## Point defects in crystals that contain germanium, with distance to the site's neighbours and substitution energy

Given below are distance to the site's neighbours and substitution energy of 10 point defects in crystals that contain germanium, as calculated with PBE using the unnamed plane-wave code.

```
crystal	crystal structure	defect	mean distance to neighbours (Å)	substitution energy (eV)
Si2GeC	P6_3mc	N-doped, cell of 32 atoms	2.074	0.096
SiGe11	P3m1	In-doped, cell of 48 atoms	2.601	0.608
SiGe3	P2/m	P-doped, cell of 32 atoms	2.410	0.285
MgGeO3	R-3	Ag-doped, cell of 40 atoms	2.267	6.700
LaIrGe3	I4mm	As-doped, cell of 25 atoms	2.419	-0.154
SiGe	P1	As-doped, cell of 48 atoms	2.472	0.399
ZrGeTe	P4/nmm	Br-doped, cell of 24 atoms	3.289	-0.035
HfGe2Sn	R3m	Al-doped, cell of 28 atoms	2.545	-0.281
Ge3C5	P-43m	B-doped, cell of 64 atoms	1.745	-0.087
WSiGe	Cm	Ga-doped, cell of 45 atoms	2.697	-0.288
```

Knowing the substitution energy of a crystal here says little about its distance to the site's neighbours. Of all entries, Ag-doped MgGeO3 has the highest substitution energy (6.700 eV) and Ga-doped WSiGe the lowest (-0.288 eV). All defects are taken as neutral, with energies referred to exchange of atoms with the pure elements.